Crystals that contain platinum: mean nearest-neighbour distance and transverse speed of sound

The following table gives the mean nearest-neighbour distance and transverse speed of sound for 10 crystals that contain platinum. Every entry is the result of a CHGNet 0.3.0 calculation performed with the chgnet package.

```
crystal             mean nearest-neighbour distance (Å)  transverse speed of sound (km/s)
Pt3Pb (Cu3Au type)                                 2.92                               1.1
Au3Pt (Cu3Au type)                                 2.91                               0.8
Pt3Sn (Cu3Au type)                                 2.87                               0.9
PtSn2 (fluorite)                                   2.82                               0.6
AuPt (P4/mmm)                                      2.80                               1.2
GaPt3 (Cu3Au type)                                 2.79                               0.9
MnPt3 (Cu3Au type)                                 2.78                               1.1
ZnPt3 (Cu3Au type)                                 2.78                               1.3
PtSi2 (Pnnm)                                       2.40                               1.8
Be5Pt (F-43m)                                      2.23                               2.5
```

The highest transverse speed of sound in the table belongs to Be5Pt and the lowest to PtSn2. By and large, mean nearest-neighbour distance and transverse speed of sound run against each other in this table. Consider Pt3Pb and PtSn2. The mean nearest-neighbour distance is 2.92 Å for Pt3Pb and 2.82 Å for PtSn2, so Pt3Pb has the larger mean nearest-neighbour distance. Its transverse speed of sound, however, is higher: 1.1 km/s, as against 0.6 km/s.